# Survey of point defects in crystals that contain sulfur: distance to the site's neighbours and change in volume per atom

Below are 16 point defects in crystals that contain sulfur with their distance to the site's neighbours and change in volume per atom. Every value comes from a rev-vdW-DF2 calculation in VASP 6.6.1.

| crystal | crystal structure | defect | mean distance to neighbours (Å) | change in volume (%) |
|---|---|---|---|---|
| VSnSe2S2 | P-3m1 | Sb-doped, cell of 24 atoms | 2.613 | 0.554 |
| Cd2Sn2Se3S | Pm | 25% Ga | 2.869 | -0.503 |
| VWS4 | P-6m2 | Cr-doped, cell of 24 atoms | 2.315 | -1.228 |
| Mo2SeS3 | P2_1/m | 8.33% P | 2.422 | -0.925 |
| Ge4TeSe2S | Pm | 25% Ga | 2.774 | -3.154 |
| NbS2 | R3m | 25% Sb | 2.676 | 6.777 |
| MoSeS | P-3m1 | 8.33% Sb | 2.793 | 0.817 |
| TaWS4 | P-3m1 | N-doped, cell of 36 atoms | 2.031 | -0.414 |
| MoS2 | P6_3/mmc | 25% Sb | 2.615 | 6.180 |
| NbW3SeS7 | P3m1 | Br-doped, cell of 48 atoms | 2.645 | 0.115 |
| ZnPbS2 | R-3m | In-doped, −4.5% biaxial strain in the (0001) plane, cell of 32 atoms | 2.444 | 0.651 |
| SnSeS | P3m1 | 8.33% P | 2.632 | -0.681 |
| Ge4Te3S | Pm | 6.25% In, +4.5% biaxial strain in the (010) plane | 2.720 | 0.058 |
| WMoS4 | P-6m2 | Cl-doped, −1% biaxial strain in the (0001) plane, cell of 24 atoms | 2.515 | 0.183 |
| PtSn2SeS5 | P3m1 | 25% Sb | 2.703 | 0.396 |
| Ga3In5Se5S3 | Cm | 20% Cd | 2.592 | -0.347 |

For these crystals, the change in volume per atom and the distance to the site's neighbours appear unrelated. The 4 crystals that contain tungsten have a mean distance to the site's neighbours of 2.377 Å, the others one of 2.654 Å.